### Computed Grüneisen parameter, shear modulus and minimum direct gap: crystals that contain zinc

We calculated the Grüneisen parameter, shear modulus and minimum direct gap for 11 crystals that contain zinc and collected the results in the table below. The method was PBEsol, and the program was VASP 6.6.1.

```
crystal                    Grüneisen parameter at 300 K  shear modulus (GPa)  minimum direct gap (eV)
SrZnPF (P4/nmm)                                     1.4                 38.0                     0.80
Mg3ZnO4 (Pm-3m)                                     1.7                111.5                     3.36
CaZnC2O6 (R-3)                                      1.0                 40.4                     4.93
Mg3ZnO4 (P-43m)                                     0.7                 44.2                     2.66
ZnGa2Te4 (I-4)                                      0.7                 21.6                     1.10
ZnCd2HgTe4 (P-4m2)                                  0.6                 16.0                     0.29
SrZn2N2 (P-3m1)                                     1.6                 82.7                     0.57
Zn2CdSe3 (I-4m2)                                    0.7                 22.7                     0.85
LiZnSb (half-Heusler)                               1.3                 29.0                     0.76
RbZnF3 (cubic perovskite)                           1.6                 38.2                     5.10
Sr2ZnN2 (I4/mmm)                                    1.2                 37.5                     0.77
```

The largest Grüneisen parameter in the table belonged to Mg3ZnO4 (Pm-3m), with 1.7, and the smallest to ZnCd2HgTe4, with 0.6. When we sorted the crystals by Grüneisen parameter, the shear modulus mostly rose along with it: where the Grüneisen parameter was larger, the shear modulus was usually higher too. The trend breaks for LiZnSb and Mg3ZnO4 (P-43m). Although the Grüneisen parameter of LiZnSb is larger (1.3, compared with 0.7 for Mg3ZnO4 (P-43m)), the shear modulus of LiZnSb is lower (29.0 GPa, compared with 44.2 GPa).